The table below lists the calculated mean nearest-neighbour distance, effective hole mass and minimum direct gap of 6 crystals that contain germanium. All values were obtained with HISS in the unnamed plane-wave code.

<table>
<tr><th>crystal</th><th>structure</th><th>mean nearest-neighbour distance (Å)</th><th>hole mass (mₑ)</th><th>minimum direct gap (eV)</th></tr>
<tr><td>SiGeSn2O8</td><td>I-4m2</td><td>1.7356</td><td>3.23</td><td>5.2</td></tr>
<tr><td>IrGeP</td><td>Pmn2_1</td><td>2.3348</td><td>0.21</td><td>1.3</td></tr>
<tr><td>MgBeGe2As4</td><td>I-4</td><td>2.3600</td><td>0.22</td><td>2.0</td></tr>
<tr><td>TiMnIrGe</td><td>F-43m</td><td>2.5731</td><td>0.33</td><td>2.7</td></tr>
<tr><td>HfMnIrGe</td><td>F-43m</td><td>2.6625</td><td>0.26</td><td>1.5</td></tr>
<tr><td>ZrMnIrGe</td><td>F-43m</td><td>2.6740</td><td>0.27</td><td>2.2</td></tr>
</table>

The effective hole mass ranges from 0.21 mₑ for IrGeP to 3.23 mₑ for SiGeSn2O8. Read row by row, the table suggests that the effective hole mass mostly follows the minimum direct gap upward. The trend fails for MgBeGe2As4 against HfMnIrGe: MgBeGe2As4 leads in minimum direct gap (2.0 eV against 1.5 eV), but its effective hole mass is smaller (0.22 mₑ against 0.26 mₑ). The sequence TiMnIrGe 0.33 mₑ, ZrMnIrGe 0.27 mₑ, HfMnIrGe 0.26 mₑ exchanges one element for the next one down its group, and the effective hole mass decreases steadily along the way.

It should be kept in mind that such calculations say nothing about whether every one of these crystals can be synthesised. Some are known only as theoretical structures.